We look at 11 point defects in crystals that contain carbon. Their distance to the site's neighbours, change in volume per atom and density of states near the Fermi level were calculated with LAK. The code was VASP 6.6.1.

<table>
<tr><th>crystal</th><th>crystal structure</th><th>defect</th><th>mean distance to neighbours (Å)</th><th>change in volume (%)</th><th>DOS within 0.4 eV of the Fermi level (states/eV per atom)</th></tr>
<tr><td>Zr2CS</td><td>P6_3/mmc</td><td>25% Hf</td><td>2.296</td><td>−1.28</td><td>0.23</td></tr>
<tr><td>NbC</td><td>rock salt</td><td>25% Cl</td><td>2.433</td><td>13.34</td><td>0.31</td></tr>
<tr><td>Si3C</td><td>P-4m2</td><td>16.7% Al</td><td>2.375</td><td>−0.23</td><td>0.19</td></tr>
<tr><td>SiC</td><td>Cm</td><td>N-doped, cell of 30 atoms</td><td>2.155</td><td>2.09</td><td>0.14</td></tr>
<tr><td>Ti3GeC2</td><td>P6_3/mmc</td><td>16.7% Sn</td><td>2.990</td><td>1.41</td><td>0.31</td></tr>
<tr><td>TaNbC</td><td>P3m1</td><td>25% V</td><td>2.116</td><td>−2.76</td><td>0.30</td></tr>
<tr><td>Zr3Ta2C5</td><td>R-3m</td><td>20% N</td><td>2.344</td><td>−1.40</td><td>0.25</td></tr>
<tr><td>ZrHf2C2N</td><td>P3m1</td><td>25% Sn, +2.4% biaxial strain in the (0001) plane</td><td>2.380</td><td>0.24</td><td>0.21</td></tr>
<tr><td>ZrTa5C6</td><td>P-3m1</td><td>16.7% B</td><td>2.283</td><td>1.44</td><td>0.29</td></tr>
<tr><td>HfC</td><td>I4/mmm</td><td>25% P, +1% biaxial strain in the (001) plane</td><td>2.404</td><td>4.23</td><td>0.17</td></tr>
<tr><td>Ti3AlC2</td><td>P6_3/mmc</td><td>16.7% Nb</td><td>2.178</td><td>1.08</td><td>0.32</td></tr>
</table>

Ti3AlC2 with 16.7% Nb has the highest density of states near the Fermi level, at 0.32 states/eV per atom. N-doped SiC has the lowest, at 0.14 states/eV per atom. In this table, density of states near the Fermi level and change in volume per atom show no clear relation.